### Crystals that contain cobalt compared by density and formation energy

Calculated values of density and formation energy are tabulated for 8 crystals that contain cobalt. The method is PBEsol and the program VASP 6.6.1. Unlike the other columns, the mean atomic mass comes directly from the formula.

```
crystal      structure  density (g/cm³)  formation energy (eV/atom)  mean atomic mass (u)
CoSi2           I4/mmm              5.4                       -0.22                    38
MnCoS            P-43m              6.1                        0.06                    49
Al6CoRu3          P3m1              5.9                       -0.42                    52
ZnAlFe2Co4      P4/nmm              8.3                       -0.21                    55
La2CoPdSi4        Amm2              6.3                       -0.77                    69
Co3PtSi2Ge2         Pm              9.2                       -0.50                    72
Hf2CoRu3Si4       C222              9.4                       -0.76                    83
TaCo           WC type             14.1                        0.19                   120
```

Across this table, the formation energy gives no clear guide to the mean atomic mass.